Calculations with PBE in the unnamed code give the densities of 8 crystals of space group P6/mmm. The table collects the results. The mean atomic mass is not a result of the calculations. It follows directly from the formula.

| crystal | mean atomic mass (u) | density (g/cm³) |
|---|---|---|
| Cd2TeO3 | 66.74 | 7.27 |
| LaAl2Cl | 57.08 | 3.47 |
| K3Zr2S | 55.30 | 2.91 |
| CuRe2 | 145.32 | 16.46 |
| TiH4 | 10.38 | 2.80 |
| TaAs | 127.94 | 10.50 |
| Cu2H3 | 26.02 | 4.72 |
| K3LuN2 | 53.38 | 2.25 |

Of all entries, CuRe2 has the highest density (16.46 g/cm³). At the other end stands K3LuN2, with 2.25 g/cm³. Crystals with a higher density tend to have a higher mean atomic mass as well. The rule is not strict. Not every pair follows this. Cu2H3 has a density of 4.72 g/cm³, and K3Zr2S one of 2.91 g/cm³. The mean atomic mass of Cu2H3 is lower, however, at 26.02 u compared with 55.30 u. K3Zr2S has the heavier atoms, yet it is the less dense of the two. The reason is the room its atoms occupy. Its volume per atom is 31.6 Å³, against 9.2 Å³ for Cu2H3. Density is mean atomic mass over volume per atom, so the larger volume decides the matter.